Calculated values of density and volume per atom are reported here for 11 crystals of space group P3m1. They were obtained with MACE at the MACE-MPA-0 level. The mean atomic mass is fixed by the chemical formula and is therefore not a result of the calculations.

```
crystal,density (g/cm³),volume per atom (Å³),mean atomic mass (u)
ZnGeO2,4.74,14.892,42.5
Fe2NiMo2Si4,6.29,13.916,52.7
Co7SiGe,8.50,11.136,57.0
MnZnSeS,4.15,23.119,57.8
Hf2WSiO8,3.71,25.987,58.1
BaAlCdSi2,4.19,26.372,66.6
AlCoAg2,8.14,15.384,75.4
HfNbWC3,11.99,11.336,81.9
Ba2SeO,4.19,36.603,92.4
CdHgSeO,7.39,22.910,102.0
IrMo3,12.92,15.420,120.0
```

Crystals with a higher density generally have a smaller volume per atom, although the trend is not without exceptions. The trend does not hold for IrMo3 and Fe2NiMo2Si4. The density is higher for IrMo3 (12.92 g/cm³) than for Fe2NiMo2Si4 (6.29 g/cm³), but the volume per atom of IrMo3, 15.420 Å³, is larger than the 13.916 Å³ of Fe2NiMo2Si4. The higher density of IrMo3 relative to Fe2NiMo2Si4, despite its larger volume per atom, follows from its greater mean atomic mass, 120.0 u compared with 52.7 u. Since density is mean atomic mass over volume per atom, the heavier atoms more than offset the extra volume. Ba2SeO shows the largest volume per atom of all entries, 36.603 Å³. At the other end of the range lies Co7SiGe, with 11.136 Å³. MnZnSeS and Ba2SeO have almost the same density (4.15 g/cm³ and 4.19 g/cm³) but clearly different values of volume per atom (23.119 Å³ and 36.603 Å³). Taking the 3 entries that contain selenium separately, we obtain a mean volume per atom of 27.544 Å³, against 16.805 Å³ for the rest of the table.